### Exercise: effective electron mass, elastic constant C13 and longitudinal speed of sound for a set of crystals of space group R3m

We calculated the effective electron mass, elastic constant C13 and longitudinal speed of sound for 13 crystals of space group R3m with PBE in the unnamed plane-wave code. The results are given in the table.

```
crystal       electron mass (mₑ)  C13 (GPa)  longitudinal speed of sound (km/s)
LiYTe2                     2.278      12.41                                 2.4
ZnCdTe2                    0.063      23.76                                 3.3
Zn4Cd3HgSe8                0.046      32.08                                 3.7
Mg2Zn3Te3Se2               0.116      25.69                                 3.9
Mg4TeSe3                   0.190      26.94                                 4.3
Al2SbAs                    0.086      28.48                                 5.1
ZnGaTlO4                   0.111     108.72                                 5.2
Al2Ga3As4P                 0.065      30.57                                 5.3
ZnAlTlO4                   0.205     114.17                                 5.5
KNbO3                      0.944      43.15                                 5.6
AlInCdO4                   0.213     114.07                                 5.8
Al5As2P3                   0.335      38.22                                 6.9
MgAlInO4                   0.302     106.06                                 7.2
```

Reading down the column, we found the highest elastic constant C13 for ZnAlTlO4 (114.17 GPa) and the lowest elastic constant C13 for LiYTe2 (12.41 GPa). Crystals with a higher elastic constant C13 mostly had a higher longitudinal speed of sound as well, though the tendency was not strict.

Comparing ZnGaTlO4 with Al5As2P3 gave a counterexample. The elastic constant C13 of ZnGaTlO4, 108.72 GPa, was higher than that of Al5As2P3, 38.22 GPa, whereas its longitudinal speed of sound, 5.2 km/s, was lower than the 6.9 km/s found for Al5As2P3. Another departure appeared when ZnAlTlO4 was compared with MgAlInO4. Although ZnAlTlO4 had a higher elastic constant C13 (114.17 GPa versus 106.06 GPa), the longitudinal speed of sound we obtained for it, 5.5 km/s, was lower than that of MgAlInO4, which was 7.2 km/s.